The table below lists the work function and density of states near the Fermi level of 9 films that contain boron. All values were calculated with r2SCAN+rVV10 in VASP 6.6.1. The crystal structures used here had been relaxed beforehand with PBEsol.

```
crystal	crystal structure	film	work function (eV)	DOS within 0.2 eV of the Fermi level (states/eV per atom)
FeB4(010)	Pnnm	13.2 Å	5.82	0.196
OsB2(100)	Pmmn	8.6 Å	5.18	0.226
RuB2(100)	–	7 Å, Ru at the surface	4.96	0.271
Li2Pt3B(001)	P4_332	5.1 Å	4.44	0.286
CrB2(11-20)	P6/mmm	5.9 Å	5.57	0.294
Cr2AlB2(100)	Cmmm	5.8 Å	4.44	0.334
Fe2B(101)	I4/mcm	6.4 Å	4.23	0.408
ScVB2(010)	P2_1/m	4.6 Å	3.74	0.549
FeCoB(110)	Fmmm	7.1 Å	4.34	0.598
```

The largest work function in the table was found for FeB4(010), at 5.82 eV, while the smallest work function was that of ScVB2(010), at 3.74 eV. I found that a higher density of states near the Fermi level usually went together with a smaller work function. The trend was broken by CrB2(11-20) and RuB2(100): although the density of states near the Fermi level of CrB2(11-20) (0.294 states/eV per atom) was higher than that of RuB2(100) (0.271 states/eV per atom), its work function (5.57 eV) was larger than that of RuB2(100) (4.96 eV).